Crystals of space group R3m and their band gap, formation energy and density

Below you'll find band gap, formation energy and density for 11 crystals of space group R3m. These are calculated values. I used VASP with SCAN. The mean atomic mass is not a result of the runs. It comes from the formula.

| crystal | mean atomic mass (u) | band gap (eV) | formation energy (eV/atom) | density (g/cm³) |
|---|---|---|---|---|
| Ta3C2 | 113.4 | 0.00 | -0.54 | 14.930 |
| Hf4NiPt3Ge4 | 137.4 | 1.01 | -1.17 | 12.629 |
| Zr4NiPt3Ge4 | 108.3 | 1.08 | -1.21 | 9.683 |
| Ti4NiPt3Ge4 | 93.8 | 1.00 | -1.08 | 9.419 |
| TiMoC | 51.9 | 0.00 | -0.46 | 6.822 |
| TiCrC | 37.3 | 0.00 | -0.37 | 5.509 |
| Ga5Sb2P3 | 68.5 | 0.00 | -0.25 | 4.846 |
| ScGaO3 | 32.5 | 2.64 | -2.71 | 4.670 |
| AlSbP2 | 52.7 | 0.00 | -0.10 | 3.327 |
| K2ZrAlBO6 | 27.6 | 4.24 | -2.87 | 3.314 |
| Si3C | 24.1 | 0.00 | 0.28 | 2.739 |

The highest formation energy in the table belongs to Si3C (0.28 eV/atom). The lowest belongs to K2ZrAlBO6 (-2.87 eV/atom). There is a rough inverse trend. A higher formation energy mostly comes with a smaller band gap.

The 4 crystals that contain carbon have a mean formation energy of -0.27 eV/atom. The others average -1.34 eV/atom. Look at Ti4NiPt3Ge4 -1.08 eV/atom, Zr4NiPt3Ge4 -1.21 eV/atom, Hf4NiPt3Ge4 -1.17 eV/atom. One element goes down its group, but the formation energy doesn't move in one direction.